Films that contain lanthanum: computed surface energy and work function

Below are 6 films that contain lanthanum with their surface energy and work function. The values were calculated with PBE, using CP2K.

```
crystal        crystal structure    film  surface energy (J/m²)  work function (eV)
LaPt2Si2(100)             P4/nmm   6.5 Å                   1.29               4.021
LaCo2Ge2(101)             I4/mmm  11.4 Å                   1.41               4.242
LaAl3Ag(100)                I4mm  13.1 Å                   1.09               3.932
LaNiSi(100)               I4_1md   4.2 Å                   1.26               2.628
LaCuAg(11-20)              P-6m2  11.5 Å                   0.98               3.448
LaIr2As2(110)             P4/nmm   4.3 Å                   0.88               3.398
```

In most cases, the crystal with the higher surface energy also has the larger work function. Not every pair follows the tendency. LaNiSi(100) has a higher surface energy than LaCuAg(11-20) (1.26 J/m² against 0.98 J/m²), yet its work function of 2.628 eV is smaller than the 3.448 eV of LaCuAg(11-20). LaCo2Ge2(101) has the largest work function in the table (4.242 eV). The smallest work function belongs to LaNiSi(100) (2.628 eV).